## Effective hole mass and density: crystals of three elements

Below are 9 crystals of three elements, each with its effective hole mass and density as calculated with MS2 in GPAW 26.7.0.

| crystal | structure | hole mass (mₑ) | density (g/cm³) |
|---|---|---|---|
| GaAlP2 | P-4m2 | 0.3 | 3.2 |
| HfRhAs | half-Heusler | 0.3 | 10.8 |
| CsAuSe | Cmcm | 0.9 | 6.2 |
| ZrRhAs | half-Heusler | 0.4 | 8.1 |
| TaTlPt | half-Heusler | 0.6 | 16.0 |
| CuAgCl2 | R3m | 1.0 | 4.5 |
| TiRhAs | half-Heusler | 0.6 | 7.5 |
| GaAlP2 | P3m1 | 0.3 | 3.2 |
| GaCuS2 | P6_3/mmc | 0.7 | 4.2 |

Between the density and the effective hole mass there is no clear pattern here. Down one group of the periodic table: TiRhAs 0.6 mₑ, ZrRhAs 0.4 mₑ, HfRhAs 0.3 mₑ. The effective hole mass goes down at each step.